Computed elastic constant C44, elastic constant C12, Young's modulus and maximum zone-centre phonon frequency without LO shift: crystals of three elements

The elastic constant C44, elastic constant C12, Young's modulus and maximum zone-centre phonon frequency without LO shift of 15 crystals of three elements in this table come from SevenNet-0+D3(BJ) calculations in SevenNet.

```
crystal,structure,C44 (GPa),C12 (GPa),Young's modulus (GPa),"max. phonon at Γ, no LO shift (cm⁻¹)"
Bi5SbSe6,P3m1,17.77,32.22,34.25,168.9
TiNiSn,half-Heusler,21.54,97.12,80.67,205.1
MoTeSe,P-6m2,8.13,77.85,49.21,337.3
Al3SbAs2,P3m1,16.56,47.74,59.90,341.8
AlGa4P5,R3m,23.84,62.27,73.27,391.9
Al3As2P,I-4m2,41.67,46.33,87.30,406.4
AlIn4P5,R3m,24.51,49.71,72.58,409.1
CrMoS4,P-6m2,17.31,105.57,73.89,425.9
In6BSb7,R3,9.08,34.56,27.86,479.7
Al2SeS,P-6m2,5.44,22.34,32.66,512.3
Sc2CdO4,spinel,64.30,117.31,134.26,634.8
Ti5SiN8,F-43m,99.88,194.17,236.10,811.8
Hf5SiN8,F-43m,86.37,159.30,246.20,825.5
InAsO4,P3_121,8.39,16.05,21.90,842.7
SnSiO4,R-3m,16.45,70.38,69.43,1136.2
```

Crystals with a higher elastic constant C44 mostly have a higher Young's modulus as well. The trend fails for Bi5SbSe6 against SnSiO4. Elastic constant C44: 17.77 GPa and 16.45 GPa. Young's modulus: 34.25 GPa and 69.43 GPa. So Bi5SbSe6 has the higher elastic constant C44, yet its Young's modulus is lower. Among the 3 crystals that contain silicon, the mean elastic constant C44 is 67.57 GPa. Among the others it is 21.54 GPa. Of all crystals here, Ti5SiN8 has the highest elastic constant C44 and Al2SeS the lowest.